Calculated basal-plane Drude plasma energy, mean nearest-neighbour distance and Fermi velocity across crystals of space group I4/mmm

The basal-plane Drude plasma energy, mean nearest-neighbour distance and Fermi velocity of 9 crystals of space group I4/mmm fill the table below. None of these numbers is measured. Quantum ESPRESSO computes them all with PBEsol.

| crystal | basal-plane Drude plasma energy (eV) | mean nearest-neighbour distance (Å) | mean Fermi velocity (×10⁵ m/s) |
|---|---|---|---|
| TaMo2 | 7.4 | 2.727 | 7.949 |
| TiAl2Mo | 4.4 | 2.718 | 4.614 |
| TiNbAl2 | 4.5 | 2.792 | 3.962 |
| CuAg2 | 8.6 | 2.681 | 10.577 |
| Hf2Au | 3.9 | 2.937 | 4.930 |
| NbSi2 | 5.6 | 2.669 | 6.681 |
| TiTaAl2 | 4.9 | 2.799 | 4.413 |
| Zr2Ag | 4.0 | 2.987 | 4.168 |
| Ti2Cd | 3.4 | 2.800 | 2.919 |

Where the Fermi velocity is higher, the basal-plane Drude plasma energy tends to be higher too. With a Fermi velocity of 4.930 ×10⁵ m/s, Hf2Au outranks TiNbAl2 at 3.962 ×10⁵ m/s. Its basal-plane Drude plasma energy, however, comes out lower: 3.9 eV for Hf2Au against 4.5 eV for TiNbAl2. The highest basal-plane Drude plasma energy belongs to CuAg2 (8.6 eV) and the lowest to Ti2Cd (3.4 eV).